**Density of states near the Fermi level, work function and surface energy of films that contain silicon**

This table lists the density of states near the Fermi level, work function and surface energy of 6 films that contain silicon. All values were calculated with PBE in Quantum ESPRESSO.

| crystal | crystal structure | film | DOS within 0.2 eV of the Fermi level (states/eV per atom) | work function (eV) | surface energy (J/m²) |
|---|---|---|---|---|---|
| SiGeC(11-20) | P3m1 | 8.3 Å | 0.3 | 4.585 | 0.8 |
| Si5C(11-20) | P3m1 | 7.2 Å | 0.2 | 4.869 | 0.9 |
| NiPdSi(110) | half-Heusler | 5.9 Å | 0.3 | 4.665 | 1.2 |
| PtSi(100) | Pnma | 5.7 Å | 0.6 | 5.072 | 1.4 |
| MnSi(001) | P2_13 | 9.1 Å | 0.6 | 4.266 | 2.0 |
| TiNiSi(010) | Pnma | 5.5 Å | 1.3 | 4.448 | 2.5 |

Across the table, a higher surface energy tends to go with a higher density of states near the Fermi level. Compare Si5C(11-20) with SiGeC(11-20). Although Si5C(11-20) has the higher surface energy (0.9 J/m², against 0.8 J/m²), its density of states near the Fermi level of 0.2 states/eV per atom is lower than the 0.3 states/eV per atom of SiGeC(11-20). TiNiSi(010) has the highest density of states near the Fermi level in the table, at 1.3 states/eV per atom. The lowest density of states near the Fermi level belongs to Si5C(11-20), at 0.2 states/eV per atom.